For 14 point defects in crystals that contain sulfur, the distance to the site's neighbours, substitution energy and change in volume per atom given here were calculated with r2SCAN, using VASP.

<table>
<tr><th>crystal</th><th>crystal structure</th><th>defect</th><th>mean distance to neighbours (Å)</th><th>substitution energy (eV)</th><th>change in volume (%)</th></tr>
<tr><td>Cu3AsS4</td><td>P-43m</td><td>Sn-doped, cell of 32 atoms</td><td>2.4354</td><td>-1.298</td><td>1.3</td></tr>
<tr><td>PbS</td><td>rock salt</td><td>Se-doped, cell of 32 atoms</td><td>3.0388</td><td>0.045</td><td>0.7</td></tr>
<tr><td>SnPb3S4</td><td>P4/mmm</td><td>Tl-doped, cell of 32 atoms</td><td>3.1233</td><td>-0.038</td><td>0.2</td></tr>
<tr><td>Zr2Sn2Se3S5</td><td>Cm</td><td>Cl-doped, cell of 24 atoms</td><td>2.8013</td><td>-0.937</td><td>1.6</td></tr>
<tr><td>Al2CdS4</td><td>I-4</td><td>Zn-doped, cell of 35 atoms</td><td>2.3239</td><td>2.862</td><td>0.4</td></tr>
<tr><td>Cd3TeS2</td><td>Cmc2_1</td><td>Sb-doped, cell of 36 atoms</td><td>2.8177</td><td>2.006</td><td>0.1</td></tr>
<tr><td>Hg3Te2S</td><td>P3m1</td><td>V-doped, cell of 24 atoms</td><td>2.6958</td><td>-0.177</td><td>-1.2</td></tr>
<tr><td>HfSn3S8</td><td>R-3m</td><td>Bi-doped, cell of 24 atoms</td><td>2.7199</td><td>1.222</td><td>2.2</td></tr>
<tr><td>PtS</td><td>P4_2/mmc</td><td>Ag-doped, cell of 32 atoms</td><td>2.4453</td><td>1.296</td><td>1.2</td></tr>
<tr><td>Cd6SeS5</td><td>Cm</td><td>Zn-doped, cell of 36 atoms</td><td>2.4082</td><td>-0.267</td><td>-1.4</td></tr>
<tr><td>CoCu2SnS4</td><td>I-42m</td><td>Pb-doped, cell of 32 atoms</td><td>2.7362</td><td>1.684</td><td>4.7</td></tr>
<tr><td>ZrSiS</td><td>P4/nmm</td><td>Sb-doped, cell of 24 atoms</td><td>2.7745</td><td>1.303</td><td>2.4</td></tr>
<tr><td>ZnS</td><td>wurtzite</td><td>Cd-doped, cell of 36 atoms</td><td>2.5048</td><td>0.523</td><td>1.5</td></tr>
<tr><td>NaNbS2</td><td>P6_3/mmc</td><td>Mg-doped, cell of 32 atoms</td><td>2.7037</td><td>1.423</td><td>-0.9</td></tr>
</table>

The distance to the site's neighbours does not appear to follow the change in volume per atom in any systematic way for the crystals listed here. The energies listed apply to neutral defects, where atoms are exchanged with the pure elements.